### Calculated values of densities for crystals that contain boron

The following table reports calculated densities for 9 crystals that contain boron, obtained with PBEsol in GPAW 26.7.0. The mean atomic mass is determined by the composition and is therefore not an outcome of the calculations.

```json
[
  {"crystal": "AlB2N3", "structure": "Cmc2_1", "mean atomic mass (u)": 15, "density (g/cm³)": 3.49},
  {"crystal": "LaSnB12", "structure": "P4/mmm", "mean atomic mass (u)": 28, "density (g/cm³)": 4.49},
  {"crystal": "ZnGeB4", "structure": "Pmmm", "mean atomic mass (u)": 30, "density (g/cm³)": 5.31},
  {"crystal": "B2AsP", "structure": "P-4m2", "mean atomic mass (u)": 32, "density (g/cm³)": 4.22},
  {"crystal": "Al3BAs4", "structure": "P-43m", "mean atomic mass (u)": 49, "density (g/cm³)": 3.98},
  {"crystal": "Mn2InB2", "structure": "Cmmm", "mean atomic mass (u)": 49, "density (g/cm³)": 8.00},
  {"crystal": "AlBSbAs", "structure": "Cm", "mean atomic mass (u)": 59, "density (g/cm³)": 4.73},
  {"crystal": "Hf2AlB2", "structure": "Cmmm", "mean atomic mass (u)": 81, "density (g/cm³)": 10.35},
  {"crystal": "In3BAs4", "structure": "P-43m", "mean atomic mass (u)": 82, "density (g/cm³)": 5.72}
]
```

A higher mean atomic mass is, for most of the crystals, accompanied by a higher density. This trend is not without exceptions. Al3BAs4 has a higher mean atomic mass than ZnGeB4 (49 u against 30 u), yet its density is lower (3.98 g/cm³ against 5.31 g/cm³). Because density is the ratio of mean atomic mass to volume per atom, Al3BAs4 can be less dense than ZnGeB4 while having the heavier atoms. Its atoms take up more room (20.41 Å³ compared with 9.46 Å³), and this fully explains the difference. A comparison of Hf2AlB2 and In3BAs4 reveals a clear difference in density (10.35 g/cm³ and 5.72 g/cm³) despite nearly equal values of the mean atomic mass (81 u and 82 u).